Crystals of space group Pmm2: mean nearest-neighbour distance and density

This table holds calculated mean nearest-neighbour distance and density for 17 crystals of space group Pmm2. The method was r2SCAN+rVV10, and the program VASP. The mean atomic mass requires no calculation of the kind described here. It is fixed by the formula.

```
crystal	mean nearest-neighbour distance (Å)	density (g/cm³)	mean atomic mass (u)
AlB3P2N2	1.62	2.353	18.7
Si7C9	1.69	2.388	19.0
SiGe	2.38	3.928	50.4
ZnCdSeS	2.43	5.065	72.2
MgGe3Sn2O6	2.04	5.211	48.0
VWMo2S8	2.38	5.297	56.9
Ti3MoSi3Ge	2.56	5.602	49.6
SiGe3O8	1.83	5.766	31.2
InBSbAs	2.28	5.863	80.6
CdHgTeSe	2.71	6.779	129.9
CrMoN2	2.09	8.063	44.0
Pb4Se3S	3.02	8.086	137.2
VWSi2	2.49	8.746	72.7
Nb3AlPtMo3	2.60	10.029	98.6
In3Au4Sn	2.79	12.371	156.4
WMoN2	2.17	12.591	77.0
PtRu3	2.66	14.927	124.6
```

The largest mean nearest-neighbour distance in the table is that of Pb4Se3S, at 3.02 Å, and the smallest is that of AlB3P2N2, at 1.62 Å. In general, the mean atomic mass is higher where the mean nearest-neighbour distance is larger. An exception is found in Ti3MoSi3Ge and InBSbAs: the mean nearest-neighbour distance of Ti3MoSi3Ge is larger (2.56 Å against 2.28 Å), but its mean atomic mass of 49.6 u is lower than the 80.6 u of InBSbAs.